The following table gives the maximum zone-centre phonon frequency without LO shift and lattice parameter b for 9 crystals of space group F222 that contain silicon. These values come from MACE-MPA-0 calculations carried out in MACE. Mean atomic masses are obtained from the formula and are not results of the calculations.

| crystal | mean atomic mass (u) | max. phonon at Γ, no LO shift (cm⁻¹) | b (Å) |
|---|---|---|---|
| Zn2CuAuSi2 | 75 | 340.18 | 7.87 |
| VWSi4 | 58 | 412.34 | 8.03 |
| TiNbSi2Ge2 | 57 | 347.02 | 8.46 |
| CuAuHg2Si2 | 120 | 202.30 | 8.29 |
| TiVSi4 | 35 | 410.80 | 8.05 |
| ZrWSi4 | 65 | 374.70 | 8.33 |
| Cd2CuAuSi2 | 90 | 245.52 | 8.16 |
| ZrMoSi4 | 50 | 369.37 | 8.33 |
| HfMoSi4 | 64 | 340.78 | 8.33 |

Where the mean atomic mass is higher, the maximum zone-centre phonon frequency without LO shift is usually lower. Compared with ZrMoSi4, VWSi4 has a higher mean atomic mass (58 u against 50 u) but a higher maximum zone-centre phonon frequency without LO shift (412.34 cm⁻¹ against 369.37 cm⁻¹), contrary to the trend. A further exception involves ZrWSi4 and TiNbSi2Ge2: ZrWSi4 has the higher mean atomic mass (65 u against 57 u for TiNbSi2Ge2), while its maximum zone-centre phonon frequency without LO shift (374.70 cm⁻¹) is higher than that of TiNbSi2Ge2 (347.02 cm⁻¹). VWSi4 has the highest maximum zone-centre phonon frequency without LO shift in the table, and CuAuHg2Si2 has the lowest maximum zone-centre phonon frequency without LO shift. Averaged over the 3 crystals that contain gold, the maximum zone-centre phonon frequency without LO shift is 262.67 cm⁻¹, against 375.83 cm⁻¹ for the other crystals.